Calculated density and volume per atom for 7 crystals of space group I-43m that contain boron are given in the table. The calculations used PBE as implemented in VASP.

| crystal | density (g/cm³) | volume per atom (Å³) |
|---|---|---|
| BP4 | 3.109 | 14.39 |
| AlB3P4 | 3.294 | 11.55 |
| BAs | 3.952 | 18.01 |
| Ti4B | 4.254 | 15.79 |
| PdB4 | 4.693 | 10.59 |
| B3As5 | 5.740 | 14.72 |
| Pd4B | 9.395 | 15.43 |

I see no clear relation between the density and the volume per atom in this table. In terms of per-atom quantities, density is the mean atomic mass divided by the volume per atom. Taking the mass in u and the volume in Å³, the result times 1.6605 is in g/cm³. The density ranges from 3.109 g/cm³ for BP4 to 9.395 g/cm³ for Pd4B.